### Calculated volume per atom, density and basal-plane lattice thermal conductivity at 300 K for crystals that contain cadmium

The table lists volume per atom, density and basal-plane lattice thermal conductivity at 300 K for 8 crystals that contain cadmium, calculated with PET-OMAD-S+D3(BJ) in UPET. Unlike the other columns, the mean atomic mass is taken from the formula.

```
crystal     structure  volume per atom (Å³)  density (g/cm³)  mean atomic mass (u)  basal-plane lattice thermal conductivity at 300 K (W/(m K))
Cd5Te2Se2S        R3m                  28.7             5.82                 100.7                                                          2.6
CdCu2SnSe4      I-42m                  23.2             6.04                  84.3                                                          4.0
MgCdTe2         P-4m2                  32.5             5.00                  98.0                                                          3.9
ZnCd2S3         I-4m2                  22.1             4.83                  64.4                                                         10.6
ZnCd2Te3        I-4m2                  30.9             6.03                 112.2                                                          4.5
MgCdS2           P3m1                  23.0             3.63                  50.2                                                         10.1
ZnCd2Se3        I-4m2                  25.3             5.77                  87.9                                                          5.2
Mg2Cd2TeS3        R3m                  24.9             4.14                  62.2                                                          4.1
```

ZnCd2S3 has the highest basal-plane lattice thermal conductivity at 300 K (10.6 W/(m K)), Cd5Te2Se2S the lowest basal-plane lattice thermal conductivity at 300 K (2.6 W/(m K)). A higher basal-plane lattice thermal conductivity at 300 K tends to go with a smaller volume per atom, with some exceptions.

Compared with CdCu2SnSe4, ZnCd2Te3 has the higher basal-plane lattice thermal conductivity at 300 K (4.5 W/(m K) against 4.0 W/(m K)), yet its volume per atom of 30.9 Å³ is larger than the 23.2 Å³ of CdCu2SnSe4. For the 4 crystals that contain tellurium, the basal-plane lattice thermal conductivity at 300 K averages 3.8 W/(m K). The remaining crystals average 7.5 W/(m K).